Table of defect formation energy and gap between filled and empty levels for zirconium vacancies

Each row gives the defect formation energy and gap between filled and empty levels of one of 11 zirconium vacancies, as calculated with PBEsol in GPAW.

```
crystal    crystal structure                                      defect  defect formation energy (eV)  gap between filled and empty levels (eV)
BaZrO3      cubic perovskite                Zr vacancy, cell of 34 atoms                         17.03                                      0.00
Zr3HfO8                I-42m  Zr vacancy (site 1 of 2), cell of 23 atoms                         16.99                                      0.00
Zr3GeO8                I-42m  Zr vacancy (4-fold site), cell of 23 atoms                         16.94                                      0.00
Zr2SiGeO8              P-4m2                Zr vacancy, cell of 23 atoms                         17.79                                      0.14
Zr2HfTiO8                I-4  Zr vacancy (4-fold site), cell of 23 atoms                         15.13                                      3.16
ZrTiO4                I4_1/a                Zr vacancy, cell of 23 atoms                         16.53                                      0.00
ZrHfO4                  C2/m                Zr vacancy, cell of 35 atoms                         18.18                                      0.00
ZrHf2S6                    –         Zr vacancy, sheet, cell of 35 atoms                          7.32                                      1.13
ZrO2                    Pnma                Zr vacancy, cell of 23 atoms                          7.88                                      0.24
ZrTi3O8                 Pmm2                Zr vacancy, cell of 47 atoms                         13.40                                      1.97
Zr3Ge3N8                R-3m  Zr vacancy (4-fold site), cell of 27 atoms                         10.64                                      0.22
```

- Averaged over the 3 crystals that contain titanium, the gap between filled and empty levels is 1.71 eV. For the remaining crystals it is 0.22 eV.
- Where the defect formation energy is higher, the gap between filled and empty levels is mostly smaller.
- Compare the Zr vacancy in Zr2SiGeO8 with the Zr vacancy in Zr3GeO8: defect formation energy 17.79 eV against 16.94 eV, gap between filled and empty levels 0.14 eV against 0.00 eV. The defect formation energy of the Zr vacancy in Zr2SiGeO8 is higher, yet its gap between filled and empty levels is larger.

Convention: defects are neutral, and the reference for added or removed atoms is the pure elements.